The table below holds the density of states near the Fermi level and density for 9 crystals that contain vanadium. All values are computed with PBE+rVV10L in VASP 6.6.1.

```
crystal,structure,DOS within 0.2 eV of the Fermi level (states/eV per atom),density (g/cm³)
TaVN2,Pmm2,0.093,11.0
VWN2,Pmm2,0.481,11.5
TaVMoP3,P-6,0.490,8.0
NbVC2,P4/mmm,0.533,6.8
Nb2VCN2,I4/mmm,0.572,7.4
VC,WC type,0.681,5.6
V3Mn,Cmmm,0.967,6.9
V3Si,Pm-3n,1.506,5.8
ZrV2,cubic Laves,2.031,6.5
```

Of all the crystals here, VWN2 has the highest density (11.5 g/cm³) and VC the lowest density (5.6 g/cm³). Most crystals with a higher density come out with a lower density of states near the Fermi level. Against this tendency, the density of states near the Fermi level of ZrV2 (2.031 states/eV per atom) is higher than that of VC (0.681 states/eV per atom), although ZrV2 has a higher density (6.5 g/cm³ against 5.6 g/cm³). Of the crystals in the table, 3 contain nitrogen. Their mean density is 10.0 g/cm³, while the others average 6.6 g/cm³.